Each row gives one of 15 films with (11-20) faces. The columns hold the work function, surface energy and density of states near the Fermi level, as calculated with PBEsol in ABINIT.

```
crystal          crystal structure   film  work function (eV)  surface energy (J/m²)  DOS within 0.2 eV of the Fermi level (states/eV per atom)
Ce2AsP(11-20)                 R-3m  4.1 Å                 2.7                  1.343                                                       3.49
Ce2SO2(11-20)                P-3m1  3.9 Å                 2.2                  1.038                                                       2.75
Ti2C(11-20)                   R-3m  4.6 Å                 3.3                  3.149                                                       1.21
NbN(11-20)                 WC type  4.4 Å                 3.9                  3.253                                                       0.89
K2Sn2TeC(11-20)               P3m1  3.8 Å                 3.0                  0.178                                                       0.66
AlAg(11-20)                   R-3m  4.4 Å                 4.5                  1.182                                                       0.65
VGe2Sb(11-20)                  R3m  5.5 Å                 4.3                  0.697                                                       0.52
BaSi2(11-20)                 P-3m1  4.0 Å                 3.4                  0.711                                                       0.47
Al4Ag3(11-20)                  R3m  5.8 Å                 4.2                  1.053                                                       0.46
CaSi2(11-20)                  R-3m  5.8 Å                 3.7                  0.896                                                       0.44
InAg(11-20)                WC type  6.3 Å                 4.0                  0.616                                                       0.35
Al5Ag2(11-20)                 R-3m  7.2 Å                 4.1                  1.104                                                       0.35
WSiC2(11-20)                  P3m1  9.3 Å                 4.6                  2.262                                                       0.35
Ag(11-20)                     R-3m  8.6 Å                 4.3                  1.191                                                       0.34
PtTeSe(11-20)                 P3m1  5.9 Å                 5.1                  0.861                                                       0.34
```

Where the work function is larger, the density of states near the Fermi level is mostly lower. Compare AlAg(11-20) with InAg(11-20). The work function of AlAg(11-20) is larger, at 4.5 eV versus 4.0 eV. Its density of states near the Fermi level, at 0.65 states/eV per atom versus 0.35 states/eV per atom, is higher all the same. VGe2Sb(11-20) and CaSi2(11-20) form a further exception. VGe2Sb(11-20) has the larger work function, 4.3 eV against 3.7 eV, yet its density of states near the Fermi level is higher, 0.52 states/eV per atom against 0.44 states/eV per atom.